Calculations with r2SCAN in VASP provide the density of states near the Fermi level, surface energy and mean nearest-neighbour distance of 20 films with (110) faces, which are set out in the table below.

| crystal | crystal structure | film | DOS within 0.2 eV of the Fermi level (states/eV per atom) | surface energy (J/m²) | mean nearest-neighbour distance (Å) |
|---|---|---|---|---|---|
| LaC2(110) | I4/mmm | 11.0 Å | 0.4 | 0.7 | 1.7411 |
| Nb2Cr2CN(110) | P4mm | 6.4 Å | 0.5 | 2.0 | 2.0356 |
| CdO(110) | rock salt | 5.0 Å | 0.3 | 1.6 | 2.3107 |
| NiIrSiGe(110) | Pmm2 | 6.8 Å | 0.4 | 1.0 | 2.3744 |
| TiAlCoCu(110) | Pmm2 | 8.7 Å | 0.9 | 1.6 | 2.4026 |
| Mg4Ni3(110) | C2/m | 11.4 Å | 0.6 | 1.2 | 2.4718 |
| NiRu(110) | P4/mmm | 7.3 Å | 1.6 | 2.8 | 2.4841 |
| LiRh2As(110) | Heusler | 6.2 Å | 0.4 | 1.1 | 2.4860 |
| Ti2CuRu(110) | P4/mmm | 4.3 Å | 0.9 | 2.0 | 2.4873 |
| Ni3Sn4(110) | C2/m | 11.4 Å | 0.6 | 1.2 | 2.5443 |
| TaVRu2(110) | P4/mmm | 6.2 Å | 1.0 | 2.8 | 2.5783 |
| NbAlRu2(110) | P4/mmm | 6.5 Å | 0.7 | 2.5 | 2.5976 |
| Ir(110) | fcc | 12.2 Å | 1.2 | 3.1 | 2.6447 |
| TaW(110) | Cmme | 6.6 Å | 1.1 | 3.5 | 2.6563 |
| Ti2AlCu(110) | Pmmm | 6.9 Å | 1.0 | 1.9 | 2.6579 |
| Pd8Mo(110) | I4/mmm | 5.8 Å | 0.8 | 1.6 | 2.6801 |
| PtSn4(110) | Ccce | 8.4 Å | 0.5 | 0.6 | 2.7001 |
| LiLu2Pt(110) | Heusler | 4.8 Å | 1.1 | 1.1 | 2.7987 |
| LiBi(110) | P4/mmm | 11.8 Å | 0.4 | 0.3 | 3.1175 |
| SrCd(110) | CsCl type | 14.0 Å | 0.7 | 0.6 | 3.4257 |

Within this set, TaW(110) has the highest surface energy, at 3.5 J/m², whereas LiBi(110) has the lowest surface energy, at 0.3 J/m². The density of states near the Fermi level and the surface energy broadly move together in this set, so that crystals with a higher density of states near the Fermi level mostly show a higher surface energy as well. SrCd(110) runs against this tendency: its density of states near the Fermi level of 0.7 states/eV per atom is higher than that of CdO(110) (0.3 states/eV per atom), yet its surface energy, 0.6 J/m², is lower than the 1.6 J/m² found for CdO(110). Likewise, LiLu2Pt(110) has a higher density of states near the Fermi level than Nb2Cr2CN(110), with 1.1 states/eV per atom as opposed to 0.5 states/eV per atom, but its surface energy is lower: 1.1 J/m² for LiLu2Pt(110) and 2.0 J/m² for Nb2Cr2CN(110). For the 4 crystals that contain ruthenium, the surface energy averages 2.5 J/m², whereas for the remaining crystals it averages 1.4 J/m².